For 7 crystals that contain phosphorus we compute the volume per atom and density with vdW-DF-cx in SIESTA. The table gives the values. Calculations of this kind leave open whether each crystal can actually be made, and some of the crystals exist only on paper.

| crystal | structure | volume per atom (Å³) | density (g/cm³) |
|---|---|---|---|
| Au2PbP2 | Cmcm | 21.05 | 10.5 |
| TaP | P-62m | 17.74 | 9.9 |
| In6Bi2Sb3P | Cm | 34.91 | 6.0 |
| VInP2I2 | P-6m2 | 25.67 | 5.2 |
| InP | zinc blende | 26.11 | 4.6 |
| Mg3Sb2As2P2 | Cmm2 | 27.37 | 3.6 |
| BP | P6_3/mmc | 15.94 | 2.2 |

In6Bi2Sb3P has the largest volume per atom in the table (34.91 Å³), and BP has the smallest volume per atom (15.94 Å³). The density does not follow the volume per atom in any clear way across these crystals.

A crystal's density is its mean atomic mass divided by its volume per atom. For masses in u and volumes in Å³, the factor 1.6605 yields g/cm³. The 3 crystals that contain indium have a mean volume per atom of 28.90 Å³, and the others have one of 20.52 Å³.